### Calculation of change in volume per atom, distance to the site's neighbours and substitution energy for point defects in crystals that contain sulfur

Calculated values of the change in volume per atom, distance to the site's neighbours and substitution energy are reported here for 12 point defects in crystals that contain sulfur. All calculations were carried out in VASP 6.6.1 at the PBE level.

| crystal | crystal structure | defect | change in volume (%) | mean distance to neighbours (Å) | substitution energy (eV) |
|---|---|---|---|---|---|
| ZnS | wurtzite | Bi-doped, cell of 36 atoms | 2.850 | 2.6377 | 3.691 |
| V2SiS2N2 | P-6m2 | C-doped, −2.4% biaxial strain in the (0001) plane, cell of 28 atoms | 2.322 | 1.7024 | 1.382 |
| Hg2SeS | P3m1 | P-doped, cell of 36 atoms | -0.967 | 2.4862 | 1.266 |
| SnPb2S3 | P2_1/m | Cu-doped, cell of 24 atoms | -2.157 | 2.7914 | 1.253 |
| Ag4SeS | Amm2 | Bi-doped, cell of 24 atoms | 2.108 | 2.9295 | 1.252 |
| Zn2CdS3 | R3 | Cl-doped, cell of 24 atoms | 3.397 | 2.6781 | 1.229 |
| Sn4SeS7 | R3m | Ga-doped, cell of 24 atoms | -2.160 | 2.5077 | 0.810 |
| La2SnS5 | Pbam | Bi-doped, cell of 32 atoms | 1.016 | 2.7819 | 0.713 |
| MnCr2S4 | spinel | In-doped, cell of 28 atoms | 1.947 | 2.4888 | 0.626 |
| NiPS | P2_13 | Se-doped, cell of 24 atoms | 1.286 | 2.3804 | 0.316 |
| Cd3TeSeS | P3m1 | Cl-doped, cell of 36 atoms | 2.225 | 2.9181 | 0.207 |
| Cd3Se2S | P-3m1 | In-doped, cell of 24 atoms | 0.468 | 2.8437 | -0.283 |

The smallest change in volume per atom was calculated for Ga-doped Sn4SeS7 and the largest for Cl-doped Zn2CdS3, with values of -2.160 % and 3.397 % respectively. No clear relation between the substitution energy and the change in volume per atom is seen in this table. Averaged over the 3 crystals that contain tin, the change in volume per atom is -1.100 %, while the remaining crystals average 1.737 %.

Neutral defects are considered throughout, with energies referred to the pure elements as the source and sink of the exchanged atoms.